## Density and volume per atom of crystals that contain tin

The density and volume per atom given here for 7 crystals that contain tin are calculated values (PBE, the unnamed code). Values of the mean atomic mass were obtained from the formula, not from the calculations.

```
crystal,structure,mean atomic mass (u),density (g/cm³),volume per atom (Å³)
Sn3C5,Cmmm,52.02,3.999,21.60
Cu4Sn,P6_3/mmc,74.58,8.160,15.18
NbSnSe4,Imma,87.92,5.378,27.14
Ge3Sn2,P-3m1,91.06,6.415,23.57
Sn3Bi2O3,P-3m1,102.76,7.778,21.94
Sn2TeSe,R-3m,111.00,6.107,30.18
In2SnTe3,P-4m2,121.86,6.045,33.47
```

The largest volume per atom in the table is found for In2SnTe3, with 33.47 Å³. The smallest volume per atom is that of Cu4Sn, with 15.18 Å³. Crystals with a larger volume per atom tend to have a higher mean atomic mass, although not without exception. NbSnSe4 and Sn3Bi2O3 do not follow this trend. NbSnSe4 has the larger volume per atom (27.14 Å³ against 21.94 Å³), but its mean atomic mass is lower (87.92 u against 102.76 u). Sn3C5 and Sn3Bi2O3 have nearly the same volume per atom (21.60 Å³ and 21.94 Å³) but clearly different values of mean atomic mass (52.02 u and 102.76 u).